For 8 point defects in crystals that contain copper, we calculated the distance to the site's neighbours and maximum atomic spin moment using PBEsol as implemented in the unnamed plane-wave code, and the results are collected here.

```
crystal       crystal structure                      defect  mean distance to neighbours (Å)  max. spin moment of an atom (μB)
CoCuAg                     P3m1                      25% Mn                             2.64                               3.3
Al7Co2Cu2Ru4                 Cm                      25% Mo                             2.79                               1.2
GaCuSe2                   I-42d  Ti-doped, cell of 32 atoms                             2.49                               0.7
InCuSe2                   I-42d  Ti-doped, cell of 32 atoms                             2.47                               0.6
Al2CuO4                  spinel  Si-doped, cell of 28 atoms                             1.81                               0.5
CuBC4N4                   P-43m  Pb-doped, cell of 40 atoms                             2.53                               0.2
CuPN2                     I-42d  Sn-doped, cell of 40 atoms                             2.01                               0.1
Cu4O3                  I4_1/amd                     16.7% N                             1.86                               0.0
```

Among these crystals, Al7Co2Cu2Ru4 with 25% Mo has the largest distance to the site's neighbours (2.79 Å) and Si-doped Al2CuO4 the smallest (1.81 Å). Crystals with a larger maximum atomic spin moment tend to have a larger distance to the site's neighbours as well. An exception appears for Ti-doped InCuSe2 and Pb-doped CuBC4N4, where Ti-doped InCuSe2 has the larger maximum atomic spin moment (0.6 μB against 0.2 μB) but a smaller distance to the site's neighbours (2.47 Å against 2.53 Å).